# Table of formation energies across crystals that contain tungsten

The following table gives calculated formation energies for 17 crystals that contain tungsten. The calculations used rSCAN and were carried out in VASP. The mean atomic mass in the table is not a calculated result. It follows directly from the formula.

```
crystal	structure	mean atomic mass (u)	formation energy (eV/atom)
TaW2	I4/mmm	182.9	-0.116
W2Mo	I4/mmm	154.5	0.002
NbW2	I4/mmm	153.5	-0.047
TaWSb2	P-6m2	152.1	0.394
PtWGe	P-62m	150.5	0.127
NbWSb2	P-6m2	130.1	0.238
VWSb2	P-6m2	119.6	0.340
W2SiGe	Cmmm	117.1	0.406
WSi	WC type	106.0	-0.049
Hf2W3N5	P-6m2	97.9	-0.817
Hf2W3N5	I4/mmm	97.9	-0.769
W3Mo2N5	P-6m2	81.3	-0.329
WPbO4	I4_1/a	75.8	-2.106
BaW2PbO8	I-4	70.0	-2.477
BaWO4	I4_1/a	64.2	-2.864
Al5W	P6_322	53.1	-0.189
TaAl10W	P312	52.9	-0.194
```

The highest formation energy in the table belongs to W2SiGe, and the lowest formation energy belongs to BaWO4. Sorting by formation energy and by mean atomic mass gives broadly similar orders, since crystals with a higher formation energy tend to have a higher mean atomic mass.

A counterexample: W2SiGe (formation energy 0.406 eV/atom, mean atomic mass 117.1 u) and TaW2 (formation energy −0.116 eV/atom, mean atomic mass 182.9 u). The formation energy of W2SiGe is higher, yet its mean atomic mass is lower. VWSb2 and NbW2 are a further exception. The formation energy is higher for VWSb2 (0.340 eV/atom) than for NbW2 (−0.047 eV/atom), but the mean atomic mass does not follow, since 119.6 u for VWSb2 is lower than 153.5 u for NbW2. The mean formation energy is −2.482 eV/atom among the 3 crystals that contain oxygen and −0.072 eV/atom among those that do not.